Results for films that contain lanthanum: electron affinity, mean nearest-neighbour distance, band gap and surface energy

The table lists the electron affinity, mean nearest-neighbour distance, band gap and surface energy of 8 films that contain lanthanum, calculated with PBE in the unnamed code.

| crystal | crystal structure | film | electron affinity (eV) | mean nearest-neighbour distance (Å) | band gap (eV) | surface energy (J/m²) |
|---|---|---|---|---|---|---|
| NaLaSeO(11-20) | R3m | 8.0 Å | 2.286 | 2.37 | 2.4 | 0.360 |
| LaAgO2(11-20) | P6_3/mmc | 3.8 Å | 1.989 | 2.07 | 2.7 | 0.549 |
| LaClO(101) | P4/nmm | 14.2 Å | 2.494 | 2.57 | 4.0 | 0.741 |
| LaAgSO(100) | P4/nmm | 8.2 Å | 2.718 | 2.39 | 1.4 | 0.748 |
| La4S3N2(100) | Pnnm | 13.6 Å | 2.502 | 2.50 | 0.5 | 1.005 |
| LaCuO2(10-10) | R-3m | 6.7 Å | 3.880 | 1.89 | 0.2 | 1.107 |
| LaY4N5(11-20) | R-3m | 7.0 Å | 1.792 | 2.24 | 0.9 | 1.659 |
| LaB5C(110) | P4mm | 5.9 Å | 4.417 | 1.81 | 0.3 | 2.038 |

Of all entries, LaClO(101) gave the largest band gap (4.0 eV) and LaCuO2(10-10) the smallest (0.2 eV). Crystals with a higher surface energy mostly had a smaller band gap.

LaClO(101) and NaLaSeO(11-20) went against this tendency. LaClO(101) had the higher surface energy (0.741 J/m² against 0.360 J/m²), yet its band gap (4.0 eV) was larger than that of NaLaSeO(11-20) (2.4 eV). Averaged over the 5 crystals that contain oxygen, the band gap was 2.1 eV, against 0.6 eV for the rest. For LaClO(101) the surface energy was 0.741 J/m² and the band gap 4.0 eV. For LaAgSO(100) the surface energy was close, at 0.748 J/m², but the band gap was 1.4 eV.